Gathered in the table are 11 crystals of space group Pnma, together with their mean nearest-neighbour distance, lattice parameter b and density as calculated with SIESTA using AM05.

```
crystal,mean nearest-neighbour distance (Å),b (Å),density (g/cm³)
CsPbBr3,3.13,4.63,4.9
SrCl2,2.97,4.56,3.4
AgAuS,2.43,4.44,9.6
SnCl2,2.76,4.40,4.0
CuAgS,2.33,3.97,6.7
PbF2,2.47,3.91,8.3
HfPdSi,2.55,3.84,11.0
TiNiSi,2.38,3.63,5.8
ZrTaSi,2.64,3.60,9.5
HfTaSi,2.62,3.56,12.5
HfMoSi,2.57,3.45,10.4
```

The density spans the range from 3.4 g/cm³ for SrCl2 to 12.5 g/cm³ for HfTaSi. In most of these crystals a larger lattice parameter b is matched by a lower density, although this holds as a tendency rather than a rule.

One departure from the trend concerns AgAuS and TiNiSi. Although the lattice parameter b of AgAuS is larger, at 4.44 Å compared with 3.63 Å, its density is higher, 9.6 g/cm³ against 5.8 g/cm³. A similar lattice parameter b does not guarantee a similar density: TiNiSi and ZrTaSi, with 3.63 Å and 3.60 Å, have densities of 5.8 g/cm³ and 9.5 g/cm³.